## Calculated Young's modulus and formation energy for crystals that contain titanium

We ran PBE calculations in the unnamed plane-wave code for 9 crystals that contain titanium. The table shows the resulting Young's modulus and formation energy.

| crystal | structure | Young's modulus (GPa) | formation energy (eV/atom) |
|---|---|---|---|
| HfTiS4 | P2_12_12 | 99.65 | −1.314 |
| HfTiV2Zn12 | I4/mmm | 130.53 | −0.109 |
| TiAl | P4/mmm | 173.86 | −0.409 |
| Ti2NiPdSi2 | P2_1/m | 238.40 | −0.847 |
| TiPtSi | Pnma | 247.13 | −1.013 |
| Ti3Co2NiSi3 | Amm2 | 257.65 | −0.794 |
| TiIr2RuO8 | Pmmm | 262.80 | −1.370 |
| HfTi4N5 | R-3m | 436.26 | −1.681 |
| TiN | rock salt | 463.15 | −1.714 |

The formation energy ranges from −1.714 eV/atom for TiN to −0.109 eV/atom for HfTiV2Zn12. The formation energy and the Young's modulus tend to move in opposite directions. The tendency does not hold for Ti3Co2NiSi3 compared with HfTiS4. Ti3Co2NiSi3 has the higher formation energy, −0.794 eV/atom against −1.314 eV/atom. Its Young's modulus of 257.65 GPa is still higher than the 99.65 GPa of HfTiS4.